Worked example with sheets that contain titanium: density of states near the Fermi level and work function

In this example, CP2K and LDA were used to calculate the density of states near the Fermi level and work function for 6 sheets that contain titanium, and the results are collected in the table below. One detail to keep in mind is that the crystal structures were relaxed with PBE+D3(BJ) before these calculations were made.

```
crystal           form  DOS within 0.2 eV of the Fermi level (states/eV per atom)  work function (eV)
Ti5AlI2   single layer                                                        1.0               3.911
TiTe2     single layer                                                        0.5               5.046
TiBr3     single layer                                                        0.8               5.292
TiClO         2 layers                                                        0.5               5.467
TiSe2         4 layers                                                        0.3               5.510
TiSnSe3S      2 layers                                                        0.2               5.905
```

Among these crystals, Ti5AlI2 has the highest density of states near the Fermi level (1.0 states/eV per atom). The lowest value, 0.2 states/eV per atom, is found for TiSnSe3S. One trend stands out: when the work function is larger, the density of states near the Fermi level is in most cases lower. Looking closely, TiBr3 and TiTe2 do not fit the pattern. The work function is 5.292 eV for TiBr3 and 5.046 eV for TiTe2, while the density of states near the Fermi level is 0.8 states/eV per atom for TiBr3 and 0.5 states/eV per atom for TiTe2, so the density of states near the Fermi level of TiBr3 is higher.